## Comparison of crystals of space group R-3 by longitudinal speed of sound and lattice parameter c

The table lists the longitudinal speed of sound and lattice parameter c of 13 crystals of space group R-3, calculated with PBE in the unnamed code.

| crystal | longitudinal speed of sound (km/s) | c (Å) |
|---|---|---|
| Li2TaPO6 | 7.725 | 12.9806 |
| Li2NbVO6 | 8.124 | 13.2410 |
| Al3GaO6 | 8.787 | 13.6920 |
| TiNiO3 | 7.545 | 13.8182 |
| Li2NbSbO6 | 7.379 | 13.8585 |
| HfNiO3 | 5.481 | 13.9868 |
| MgTiO3 | 8.472 | 14.0342 |
| Ga2O3 | 6.694 | 14.0924 |
| La2FeBiO6 | 4.671 | 14.1200 |
| LiNbO3 | 5.442 | 14.4509 |
| Li2NbBiO6 | 6.077 | 14.4514 |
| NaNbO3 | 5.573 | 15.8799 |
| KSbO3 | 4.925 | 18.5895 |

Ordered by longitudinal speed of sound, the crystals fall roughly into the reverse order of lattice parameter c. MgTiO3 is an exception: its longitudinal speed of sound is higher than that of TiNiO3 (8.472 km/s against 7.545 km/s), yet its lattice parameter c is larger (14.0342 Å against 13.8182 Å). At the top of the longitudinal speed of sound scale stands Al3GaO6 with 8.787 km/s, at the bottom La2FeBiO6 with 4.671 km/s.